### Computed ionisation energy and band gap in films with (100) faces

Calculations with PBEsol, performed in CP2K 2026.2, provide the ionisation energy and band gap of the 12 films with (100) faces gathered in the following table. Structural relaxation had been carried out beforehand with r2SCAN, and these structures were used without change.

| crystal | crystal structure | film | ionisation energy (eV) | band gap (eV) |
|---|---|---|---|---|
| MgBi2O6(100) | P4_2/mnm | 7.3 Å | 7.83 | 0.68 |
| In2O3(100) | C2/m | 5.8 Å | 6.43 | 0.73 |
| Al2B3As5(100) | C2 | 12.4 Å | 4.46 | 0.84 |
| Al2InSb3(100) | I-4m2 | 4.4 Å | 5.00 | 1.18 |
| GaInAs2(100) | Pmn2_1 | 8.3 Å | 5.15 | 1.22 |
| Ga2AsN(100) | Pmn2_1 | 7.1 Å | 5.15 | 1.24 |
| Hf2N2O(100) | C2/m | 17.7 Å | 4.87 | 1.95 |
| MgTaNbO6(100) | P-42_1m | 7.1 Å | 8.02 | 2.79 |
| Sr2MgWO6(100) | I4/m | 5.5 Å | 4.94 | 2.79 |
| KLaTiO4(100) | P4/nmm | 7.6 Å | 4.56 | 2.96 |
| Li2CN2(100) | I4/mmm | 5.5 Å | 4.92 | 3.47 |
| SrZrO3(100) | Pnma | 8.7 Å | 5.82 | 3.56 |

Of all entries, SrZrO3(100) shows the largest band gap and MgBi2O6(100) the smallest. Within this table, the band gap and the ionisation energy show no clear relation to each other. Averaged over the 3 crystals that contain indium, the band gap is 1.04 eV, while the remaining crystals average 2.25 eV.